Here we give the shear modulus, elastic constant C44, band gap and elastic constant C11 for 16 crystals of three elements. These are calculated values, obtained with WC in Quantum ESPRESSO 7.5.

| crystal | structure | shear modulus (GPa) | C44 (GPa) | band gap (eV) | C11 (GPa) |
|---|---|---|---|---|---|
| Hg3PbTe4 | P-43m | 3.66 | 3.05 | 0.000 | 43 |
| SrHfO3 | cubic perovskite | 102.78 | 80.87 | 3.775 | 367 |
| KMgF3 | cubic perovskite | 46.30 | 44.70 | 7.098 | 136 |
| KZnF3 | cubic perovskite | 36.14 | 32.63 | 3.648 | 136 |
| TiGeO3 | cubic perovskite | 88.66 | 76.82 | 1.999 | 344 |
| SrTiO3 | cubic perovskite | 117.31 | 113.64 | 1.853 | 350 |
| KCdF3 | cubic perovskite | 21.91 | 13.36 | 2.891 | 119 |
| NaLiCl2 | P4/mmm | 17.75 | 15.08 | 5.373 | 52 |
| TaFeSb | half-Heusler | 94.86 | 80.35 | 0.855 | 354 |
| CsAlO2 | Fd-3m | 46.22 | 76.85 | 4.365 | 127 |
| NbFeSb | half-Heusler | 86.03 | 69.97 | 0.527 | 338 |
| SrZrO3 | cubic perovskite | 93.88 | 74.00 | 3.302 | 342 |
| SrSnO3 | cubic perovskite | 93.70 | 82.34 | 1.258 | 308 |
| VFeSb | half-Heusler | 62.90 | 46.53 | 0.326 | 308 |
| HfRh3B | Pm-3m | 111.51 | 93.11 | 0.000 | 440 |
| LaRh3B | Pm-3m | 71.49 | 56.36 | 0.000 | 319 |

There is a general trend for the shear modulus and the elastic constant C11 to rise together, although it does not hold for every crystal. Compare SrTiO3 and SrHfO3. The shear modulus of SrTiO3 (117.31 GPa) is higher than that of SrHfO3 (102.78 GPa), but the elastic constant C11 of SrTiO3 (350 GPa) is lower than that of SrHfO3 (367 GPa).